Below you'll find volume per atom, bulk modulus and longitudinal speed of sound for 9 crystals that contain iron. These are calculated values. I used VASP with r2SCAN.

\begin{tabular}{lrrrr}
\hline
crystal & structure & volume per atom (Å³) & bulk modulus (GPa) & longitudinal speed of sound (km/s) \\
\hline
TaFeSb & half-Heusler & 17.26 & 189.81 & 5.281 \\
FeNi & P4/mmm & 11.16 & 193.26 & 5.917 \\
KFeF3 & cubic perovskite & 13.67 & 84.45 & 6.037 \\
FeF2 & rutile & 11.99 & 112.65 & 6.057 \\
FeCo & CsCl type & 11.42 & 199.43 & 6.518 \\
Sr2YFeO6 & Fm-3m & 13.01 & 154.89 & 6.858 \\
V2FeMo & Heusler & 12.89 & 243.01 & 7.000 \\
MnFe & P4/mmm & 10.17 & 314.08 & 7.671 \\
FeSi & CsCl type & 10.15 & 269.08 & 8.037 \\
\hline
\end{tabular}

The largest volume per atom in the table belongs to TaFeSb (17.26 Å³). The smallest belongs to FeSi (10.15 Å³). Bulk modulus and volume per atom tend to go opposite ways. Where the bulk modulus is higher, the volume per atom is usually smaller. The trend breaks for TaFeSb and FeF2. Their bulk moduli are 189.81 GPa and 112.65 GPa, their volumes per atom 17.26 Å³ and 11.99 Å³. So TaFeSb has the higher bulk modulus but a larger volume per atom.